Table of lattice parameter a and density for crystals with the cubic perovskite structure that contain oxygen

The table lists the lattice parameter a and density of 14 crystals with the cubic perovskite structure that contain oxygen. All values were calculated with revTPSS in VASP 6.6.1.

| crystal | a (Å) | density (g/cm³) |
|---|---|---|
| SrTiO3 | 3.930 | 5.021 |
| SrSnO3 | 4.096 | 6.146 |
| BaBiO3 | 4.384 | 7.769 |
| KTaO3 | 4.012 | 6.892 |
| LaLuO3 | 4.162 | 8.335 |
| BaPbO3 | 4.328 | 8.040 |
| BaSnO3 | 4.153 | 7.048 |
| CaTiO3 | 3.878 | 3.871 |
| BaNbO3 | 4.102 | 6.694 |
| PbTiO3 | 3.950 | 8.167 |
| LaScO3 | 4.064 | 5.736 |
| BaTaO3 | 4.098 | 8.838 |
| AlGaO3 | 3.638 | 4.991 |
| BaTiO3 | 4.016 | 5.979 |

Where the density was higher, the lattice parameter a was mostly larger too. An example that did not follow was PbTiO3 against BaNbO3. The density was 8.167 g/cm³ for PbTiO3 and 6.694 g/cm³ for BaNbO3, yet the lattice parameter a of PbTiO3 (3.950 Å) was smaller than that of BaNbO3 (4.102 Å). For the series CaTiO3 3.871 g/cm³, SrTiO3 5.021 g/cm³, BaTiO3 5.979 g/cm³, where one element was replaced by the next heavier one in its group each time, the density rose throughout.